Computed elastic constant C11, longitudinal speed of sound and lattice parameter a for crystals of space group Fm-3m that contain oxygen

Each of the 17 crystals of space group Fm-3m that contain oxygen below appears with its elastic constant C11, longitudinal speed of sound and lattice parameter a. The values come from calculations with PBEsol in VASP.

| crystal | C11 (GPa) | longitudinal speed of sound (km/s) | a (Å) |
|---|---|---|---|
| Ca2SiGeO6 | 358.59 | 9.22 | 7.31 |
| LaLuAl2O6 | 384.93 | 7.35 | 7.43 |
| K2TaAsO6 | 403.68 | 7.81 | 7.70 |
| BaGe2PbO6 | 273.54 | 6.21 | 7.75 |
| Ba2TiMnO6 | 312.04 | 7.16 | 7.84 |
| Na2TaNbO6 | 453.46 | 7.89 | 7.89 |
| K2TaNbO6 | 434.83 | 7.86 | 7.98 |
| ZnWPb2O6 | 214.34 | 4.74 | 7.98 |
| Ba2LiBrO6 | 129.83 | 5.13 | 8.01 |
| Sr2ZrPdO6 | 360.39 | 6.98 | 8.01 |
| Rb2TaNbO6 | 411.98 | 7.26 | 8.05 |
| Sr2ScTaO6 | 337.32 | 6.91 | 8.08 |
| Ba2ZnMoO6 | 198.93 | 5.80 | 8.09 |
| Cs2TaNbO6 | 366.02 | 6.75 | 8.20 |
| BaCaHf2O6 | 367.89 | 6.50 | 8.22 |
| BaCaZr2O6 | 336.68 | 7.40 | 8.30 |
| Ba2CaTeO6 | 228.39 | 5.89 | 8.40 |

Crystals with a higher elastic constant C11 tend to have a higher longitudinal speed of sound as well. Rb2TaNbO6 and Ca2SiGeO6 run against this trend: Rb2TaNbO6 has the higher elastic constant C11 (411.98 GPa against 358.59 GPa), yet its longitudinal speed of sound is lower, 7.26 km/s against 9.22 km/s. A mean longitudinal speed of sound of 6.30 km/s characterizes the 7 crystals that contain barium, while the remaining crystals average 7.28 km/s. Of all entries, Ca2SiGeO6 shows the highest longitudinal speed of sound (9.22 km/s), while ZnWPb2O6 shows the lowest (4.74 km/s). The longitudinal speed of sound drops step by step as one element descends its group: Na2TaNbO6 7.89 km/s, K2TaNbO6 7.86 km/s, Rb2TaNbO6 7.26 km/s, Cs2TaNbO6 6.75 km/s.